For 9 point defects in crystals that contain nitrogen, the maximum atomic spin moment and gap between filled and empty levels were calculated with HSEsol in VASP 6.6.1 and collected in the table below. The crystal structures had been relaxed with r2SCAN before these calculations.

| crystal | crystal structure | defect | max. spin moment of an atom (μB) | gap between filled and empty levels (eV) |
|---|---|---|---|---|
| Ge3N4 | I-43d | C-doped, cell of 28 atoms | 0.4 | 2.32 |
| SiGe5N8 | Pm | Ge vacancy (site 3 of 5), cell of 27 atoms | 0.6 | 1.34 |
| GaAl3N4 | Pm | C-doped, cell of 32 atoms | 0.3 | 1.22 |
| BN | zinc blende | B vacancy, cell of 53 atoms | 0.5 | 1.10 |
| Si5SnN8 | Pm | 6.25% O | 0.3 | 1.03 |
| AlBN2 | R3m | N vacancy (site 1 of 4), cell of 31 atoms | 0.1 | 0.26 |
| Cu3N | ReO3 type | 11.1% Si | 0.2 | 0.22 |
| Zr3Ge3N8 | C2 | Al-doped, cell of 28 atoms | 0.2 | 0.00 |
| Si3Sn3N8 | Pm | Al-doped, cell of 28 atoms | 0.2 | 0.00 |

A larger gap between filled and empty levels tended to go with a larger maximum atomic spin moment in this table. The N vacancy in AlBN2 and Al-doped Zr3Ge3N8 did not fit this. The gap between filled and empty levels of the N vacancy in AlBN2 was larger (0.26 eV against 0.00 eV), but its maximum atomic spin moment, 0.1 μB, was smaller than the 0.2 μB of Al-doped Zr3Ge3N8.